## Change in volume per atom and distance to the site's neighbours for germanium-doped crystals

Below are 11 germanium-doped crystals with their change in volume per atom and distance to the site's neighbours. All values come from PET-OMat-S calculations run in UPET 0.3.1.

\begin{tabular}{lrrrr}
\hline
crystal & crystal structure & defect & change in volume (\%) & mean distance to neighbours (Å) \\
\hline
SiC7 & P-42m & Ge-doped, −1\% biaxial strain in the (001) plane, cell of 32 atoms & 0.5 & 1.8048 \\
AlN & wurtzite & Ge-doped, cell of 36 atoms & 0.0 & 1.8983 \\
AlGaInN3 & Cm & Ge-doped, cell of 36 atoms & -1.9 & 1.9167 \\
SbO2 & C2/c & Ge-doped, cell of 36 atoms & 0.0 & 1.9911 \\
Si4PbC5 & R3m & Ge-doped, cell of 40 atoms & 0.8 & 2.0124 \\
BP & zinc blende & Ge-doped, cell of 54 atoms & 0.7 & 2.0424 \\
CoPdSi & P-62m & Ge-doped, cell of 27 atoms & 0.9 & 2.4322 \\
GaAlAs2 & P3m1 & Ge-doped, cell of 36 atoms & 0.4 & 2.5093 \\
W2MoSi6 & Immm & Ge-doped, cell of 27 atoms & 0.7 & 2.6571 \\
Ti4AlSbC2 & P-6m2 & Ge-doped, cell of 32 atoms & -0.6 & 3.0130 \\
PbSe & rock salt & Ge-doped, cell of 32 atoms & -0.5 & 3.0331 \\
\hline
\end{tabular}

The change in volume per atom varies without a clear pattern when the crystals are ordered by distance to the site's neighbours. The mean change in volume per atom is 0.7 % for the 4 crystals that contain silicon and -0.3 % for all others. At the two ends of the change in volume per atom range are Ge-doped CoPdSi, with 0.9 %, and Ge-doped AlGaInN3, with -1.9 %. Close in distance to the site's neighbours (1.8983 Å against 1.9167 Å), Ge-doped AlN and Ge-doped AlGaInN3 still differ clearly in change in volume per atom (0.0 % against -1.9 %).